We calculate the Fermi velocity and density of states near the Fermi level of 11 crystals that contain nickel with WC, using GPAW, and collect the results in the table below. The structures come from an earlier relaxation with PBE, not with the method used here. The formula alone fixes the mean atomic mass, so this column does not come from the calculations.

| crystal | structure | mean Fermi velocity (×10⁵ m/s) | mean atomic mass (u) | DOS within 0.2 eV of the Fermi level (states/eV per atom) |
|---|---|---|---|---|
| CoNiSi | half-Heusler | 2.0 | 48.6 | 1.55 |
| Fe3Ni | Cu3Au type | 2.5 | 56.6 | 1.34 |
| Fe2CoNi | P4/mmm | 2.3 | 57.3 | 1.22 |
| FeNi | R-3m | 3.5 | 57.3 | 0.92 |
| NiIrSi | half-Heusler | 3.4 | 93.0 | 0.88 |
| NiAgAsI | R3m | 3.8 | 92.1 | 0.65 |
| NiPtSi | half-Heusler | 6.5 | 94.0 | 0.63 |
| NiAgAsCl | R3m | 3.2 | 69.2 | 0.63 |
| CoNiB2 | Amm2 | 3.2 | 34.8 | 0.53 |
| AlNiCuAu | F-43m | 7.9 | 86.5 | 0.44 |
| NiH | rock salt | 4.1 | 29.9 | 0.42 |

The density of states near the Fermi level and the Fermi velocity mostly move in opposite directions: where the density of states near the Fermi level is higher, the Fermi velocity is usually lower. NiAgAsI and CoNiB2 go against the tendency. The density of states near the Fermi level of NiAgAsI is higher (0.65 states/eV per atom, compared with 0.53 states/eV per atom), and still its Fermi velocity is higher: 3.8 ×10⁵ m/s compared with 3.2 ×10⁵ m/s. Of all entries, AlNiCuAu shows the highest Fermi velocity (7.9 ×10⁵ m/s) and CoNiSi the lowest (2.0 ×10⁵ m/s).